The table lists the Fermi velocity, shear modulus and elastic constant C11 of 14 crystals that contain carbon, calculated with PBE in the unnamed plane-wave code.

| crystal | structure | mean Fermi velocity (×10⁵ m/s) | shear modulus (GPa) | C11 (GPa) |
|---|---|---|---|---|
| V2SiC | P4/mmm | 3.6 | 88.96 | 320 |
| NbC | WC type | 3.6 | 96.96 | 453 |
| Y2CN | R-3m | 3.7 | 73.16 | 228 |
| TaSiC2 | P-4m2 | 4.1 | 61.39 | 340 |
| TiAlC2 | P4/mmm | 4.2 | 109.70 | 377 |
| VC | rock salt | 4.6 | 218.18 | 649 |
| W2SiC | P4/mmm | 5.1 | 76.40 | 340 |
| Nb2SiC | P4/mmm | 5.6 | 110.32 | 343 |
| Ti2CN | P4/mmm | 5.9 | 199.57 | 526 |
| Ta2SiC | P4/mmm | 6.7 | 115.74 | 363 |
| TaMoC2 | P4/mmm | 6.7 | 193.37 | 579 |
| TiWC2 | P4/mmm | 6.9 | 218.84 | 595 |
| HfTaC2 | P4/mmm | 7.9 | 203.40 | 535 |
| TaWC2 | P4/mmm | 8.3 | 203.65 | 598 |

Along V2SiC 3.6 ×10⁵ m/s, Nb2SiC 5.6 ×10⁵ m/s, Ta2SiC 6.7 ×10⁵ m/s, where a single element moves down its group, the Fermi velocity grows at every step. On the whole, a higher Fermi velocity goes with a higher shear modulus. Compare Ta2SiC and VC: the first has the higher Fermi velocity, 6.7 ×10⁵ m/s against 4.6 ×10⁵ m/s, but its shear modulus is lower, 115.74 GPa against 218.18 GPa. TaSiC2 and V2SiC form a second exception: TaSiC2 has the higher Fermi velocity (4.1 ×10⁵ m/s against 3.6 ×10⁵ m/s), yet its shear modulus is lower (61.39 GPa against 88.96 GPa).